**Volume per atom, formation energy and Fermi velocity for a set of crystals of space group Pmmm that contain copper**

For 6 crystals of space group Pmmm that contain copper we tabulate the volume per atom, formation energy and Fermi velocity. These are computed results, obtained with PBEsol using VASP 6.6.1. The column of mean atomic masses needs no calculation, since it comes straight from the formula.

\begin{tabular}{lrrrr}
\hline
crystal & mean atomic mass (u) & volume per atom (Å³) & formation energy (eV/atom) & mean Fermi velocity (×10⁵ m/s) \\
\hline
CaCuSO & 37.92 & 16.012 & -1.243 & 6.1 \\
CaCuSeO & 49.65 & 18.150 & -1.052 & 5.4 \\
CaCuTeO & 61.81 & 22.156 & -0.717 & 4.0 \\
CdCu3 & 75.76 & 13.399 & 0.052 & 10.6 \\
InNiCuAg & 86.23 & 14.517 & -0.001 & 6.3 \\
NiCuAgSn & 87.20 & 14.677 & -0.014 & 6.8 \\
\hline
\end{tabular}

There is a tendency, rather than a strict rule, for a higher mean atomic mass to accompany a higher formation energy. One case running against this is NiCuAgSn, whose mean atomic mass (87.20 u) exceeds that of CdCu3 (75.76 u) while its formation energy (-0.014 eV/atom) is lower than that of CdCu3 (0.052 eV/atom). Of the crystals listed, CdCu3 has the highest formation energy (0.052 eV/atom) and CaCuSO the lowest (-1.243 eV/atom).